This table gives the effective electron mass, lattice parameter a and band gap of 6 crystals of space group P3m1 as calculated with RPBE in VASP 6.6.1. Mean atomic masses were worked out from the formulas and do not depend on the method of calculation.

| crystal | electron mass (mₑ) | a (Å) | band gap (eV) | mean atomic mass (u) |
|---|---|---|---|---|
| Zn2TeSe | 0.083 | 4.27 | 0.49 | 84 |
| GaBSbP | 0.390 | 3.81 | 0.67 | 58 |
| AlBSbP | 0.270 | 3.81 | 0.74 | 48 |
| ZrSiC2 | 0.584 | 3.35 | 0.69 | 36 |
| AlBP2 | 0.297 | 3.54 | 0.59 | 25 |
| B2PN | 0.427 | 2.91 | 0.59 | 17 |

In the effective electron mass column, the top value is found for ZrSiC2 and the bottom value for Zn2TeSe, 0.584 mₑ and 0.083 mₑ respectively. As a rule, where the lattice parameter a is larger, the effective electron mass is smaller. GaBSbP and AlBP2 go against this tendency: GaBSbP has the larger lattice parameter a (3.81 Å against 3.54 Å), yet its effective electron mass is larger, 0.390 mₑ against 0.297 mₑ. As is usual for RPBE, the calculated band gaps are likely to be smaller than measured ones.